## Calculated mean nearest-neighbour distance and elastic constant C12 for crystals of space group F-43m

The table lists the mean nearest-neighbour distance and elastic constant C12 of 20 crystals of space group F-43m, all calculated with MACE-MPA-0 in MACE.

| crystal | mean nearest-neighbour distance (Å) | C12 (GPa) |
|---|---|---|
| AgAu2Sn | 2.94 | 89.00 |
| GaCdAgPt | 2.82 | 112.77 |
| LiMgPdSn | 2.82 | 61.85 |
| LiInAgPd | 2.81 | 75.43 |
| TaVRuW | 2.71 | 222.61 |
| Li2InNi | 2.70 | 45.80 |
| MnNiAuGe | 2.69 | 137.60 |
| TiAl4W | 2.67 | 149.96 |
| InNiCu2 | 2.62 | 124.18 |
| GaNiCuPt | 2.58 | 180.58 |
| MnCoRhGe | 2.57 | 188.95 |
| AlCoCuRu | 2.54 | 156.34 |
| MnCoIrSi | 2.53 | 205.19 |
| AlCoNiCu | 2.47 | 162.65 |
| Al4FeHgS8 | 2.40 | 72.56 |
| CoNiRh4S8 | 2.23 | 73.47 |
| LiGaIr4O8 | 2.00 | 99.62 |
| Al4CoCuO8 | 1.94 | 143.27 |
| Mg4SiGeO8 | 1.84 | 100.79 |
| SnSiO4 | 1.67 | 92.66 |

- At the top of the mean nearest-neighbour distance range stands AgAu2Sn with 2.94 Å. At the bottom stands SnSiO4 with 1.67 Å.
- Sorting the crystals by mean nearest-neighbour distance gives no recognizable pattern in the elastic constant C12.
- With mean nearest-neighbour distances of 2.70 Å and 2.67 Å, Li2InNi and TiAl4W are close in mean nearest-neighbour distance. Their elastic constants C12 differ clearly, at 45.80 GPa and 149.96 GPa.